## Crystals with the cubic Laves structure: density and lattice parameter a

MACE 0.3.16 calculations at the MACE-MPA-0 level gave the density and lattice parameter a of the 11 crystals with the cubic Laves structure listed here. Unlike the other columns, the mean atomic mass follows directly from the formula.

```
crystal  density (g/cm³)   a (Å)  mean atomic mass (u)
HfMo2               11.4  7.5486                 123.5
TaCo2               13.0  6.7382                  99.6
HfNi2               11.8  6.9333                  98.6
YRh2                 8.9  7.5946                  98.2
Mg2Hf                5.9  8.0177                  75.7
GdAl2                5.7  7.9116                  70.4
YNi2                 7.4  7.1936                  68.8
CsP2                 4.5  8.3464                  65.0
BaAl2                4.1  8.5298                  63.8
AlCo2                6.7  6.6072                  48.3
Mg2Zr                3.5  8.1251                  46.6
```

BaAl2 has the largest lattice parameter a in the table (8.5298 Å), and AlCo2 has the smallest (6.6072 Å). Where the density is higher, the lattice parameter a is mostly smaller. HfMo2 runs against this: its density is higher than that of AlCo2 (11.4 g/cm³ against 6.7 g/cm³), but its lattice parameter a is larger (7.5486 Å against 6.6072 Å).